Computed volume per atom and formation energy of selected crystals that contain oxygen

Each row of the table is one of 11 crystals that contain oxygen. The columns give the volume per atom and formation energy. All entries were obtained with MACE-MPA-0 in MACE 0.3.16.

```
crystal,volume per atom (Å³),formation energy (eV/atom)
ZrHfNb2O8 (I-42m),11.18,-3.00
Ca4TaNbAl2O12 (I4/mmm),11.95,-3.09
CaLi2Ta2O7 (I4/mmm),12.18,-2.94
MgZn3O4 (Pc),12.35,-1.87
YScTaNbO8 (P2),12.63,-3.30
MgHfTiO5 (Amm2),12.65,-3.31
Ca2CuO3 (Immm),12.90,-2.31
Ca2TiPbO6 (Fm-3m),13.51,-2.41
Y3ScO6 (Cmc2_1),13.88,-3.64
Ca2Hf3PbO9 (P4/mmm),13.98,-3.17
ScTlCu2O4 (P-6m2),14.44,-1.60
```

Sorting the crystals by formation energy does not put them in any clear order of volume per atom. Taken together, the 3 crystals that contain niobium average 11.92 Å³ in volume per atom. The remaining crystals average 13.24 Å³. The volume per atom ranges from 11.18 Å³ for ZrHfNb2O8 to 14.44 Å³ for ScTlCu2O4.

Whether all of these crystals can be made is not settled by calculations of this kind. Some are known only on paper.